### Computed values of effective electron mass, minimum optical phonon frequency and maximum zone-centre phonon frequency without LO shift for crystals that contain mercury

The table below lists the effective electron mass, minimum optical phonon frequency and maximum zone-centre phonon frequency without LO shift of 9 crystals that contain mercury, as I calculated them with rev-vdW-DF2 in VASP 6.6.1. No calculation was needed for the mean atomic mass, since the formula fixes it.

| crystal | structure | electron mass (mₑ) | min. optical phonon at Γ (cm⁻¹) | max. phonon at Γ, no LO shift (cm⁻¹) | mean atomic mass (u) |
|---|---|---|---|---|---|
| HgI | I4/mmm | 0.177 | 26 | 172.4 | 164 |
| HgBr | I4/mmm | 0.319 | 34 | 198.5 | 140 |
| HgSe | P3_221 | 1.212 | 29 | 204.1 | 140 |
| Hg2ICl | I4mm | 0.309 | 31 | 228.6 | 141 |
| ZnHgS2 | P-3m1 | 0.082 | 19 | 249.0 | 83 |
| HgCl | I4/mmm | 0.564 | 38 | 254.7 | 118 |
| HgSnS2 | R3m | 0.231 | 21 | 293.3 | 96 |
| HgF | I4/mmm | 0.415 | 42 | 326.2 | 110 |
| HgO | Pnma | 1.101 | 36 | 550.0 | 108 |

The minimum optical phonon frequency ranges from 19 cm⁻¹ for ZnHgS2 to 42 cm⁻¹ for HgF. I find that a larger effective electron mass usually goes with a higher minimum optical phonon frequency here. One deviation concerns HgSe and HgF: with 1.212 mₑ against 0.415 mₑ, HgSe has the larger effective electron mass, yet its minimum optical phonon frequency, 29 cm⁻¹, is lower than the 42 cm⁻¹ of HgF.